Calculations with PBE in CP2K gave the maximum atomic spin moment and gap between filled and empty levels of the 12 point defects in crystals that contain aluminium listed here. The geometries used here came from an earlier relaxation with r2SCAN.

```
crystal,crystal structure,defect,max. spin moment of an atom (μB),gap between filled and empty levels (eV)
YSc4Al2N7,Cm,"Sc vacancy (site 4 of 4), cell of 41 atoms",0.2,0.000
Na3LiAl4O8,C2,"Na vacancy (site 2 of 2), cell of 31 atoms",0.1,0.000
LaAlO3,I4/mcm,"Al vacancy, cell of 39 atoms",0.3,0.000
Al3Ga3Bi2As4,Cm,"Ga-on-As antisite (site 2 of 2), cell of 48 atoms",0.0,0.000
TaNb3Al4O16,Immm,"Ge-doped, cell of 24 atoms",0.5,0.000
Sr6AlGaN6,P-6,"C-doped, cell of 28 atoms",0.8,0.042
TaAlO4,Cmmm,"Si-doped, cell of 24 atoms",0.5,0.146
YAlO3,R32,"Ge-doped, cell of 40 atoms",0.5,0.397
ScAl2BiO6,R3,"Ge-doped, cell of 40 atoms",0.5,0.510
ScAlGa4N6,Cm,"C-doped, cell of 36 atoms",0.7,0.796
NbAlO4,Pbcn,"N-doped, cell of 48 atoms",0.9,1.169
Al2SiO5,Pnma,"Cr-doped, cell of 32 atoms",1.9,1.446
```

Crystals with a larger maximum atomic spin moment tended to have a larger gap between filled and empty levels as well. An exception was C-doped Sr6AlGaN6: its maximum atomic spin moment of 0.8 μB was larger than the 0.5 μB of Ge-doped ScAl2BiO6, yet its gap between filled and empty levels, 0.042 eV, was smaller than that of Ge-doped ScAl2BiO6, 0.510 eV.